### Table of elastic constant C33, elastic constant C13 and density for crystals that contain indium

For 9 crystals that contain indium, the elastic constant C33, elastic constant C13 and density were calculated with MACE-MPA-0 using MACE. The results are collected in the following table.

| crystal | C33 (GPa) | C13 (GPa) | density (g/cm³) |
|---|---|---|---|
| In4Ag3 (I4/mmm) | 47 | 40.31 | 8.1 |
| In5Sb2As3 (I-4m2) | 59 | 39.29 | 5.4 |
| Li4In2CoCu (R3m) | 104 | 17.01 | 5.1 |
| AlIn2P3 (I-4m2) | 111 | 64.09 | 3.9 |
| CaIn2Si2O8 (P-3c1) | 112 | 60.45 | 3.8 |
| In2AgAuPd2 (P3m1) | 161 | 71.17 | 11.5 |
| GdSc2InO6 (P-3m1) | 188 | 111.19 | 6.1 |
| TaNbIn2Fe4 (R-3m) | 299 | 101.02 | 10.2 |
| Al3InO6 (R3) | 339 | 105.36 | 5.0 |

Ordering the crystals by elastic constant C13 shows that the elastic constant C33 mostly follows. Those with a higher elastic constant C13 usually have a higher elastic constant C33. The trend does not hold for all pairs. The elastic constant C13 of In4Ag3 is higher than that of Li4In2CoCu (40.31 GPa against 17.01 GPa), but its elastic constant C33 is lower (47 GPa against 104 GPa). For the rest of the table the mean elastic constant C13 is 55.48 GPa, whereas for the 3 crystals that contain oxygen it is 92.33 GPa.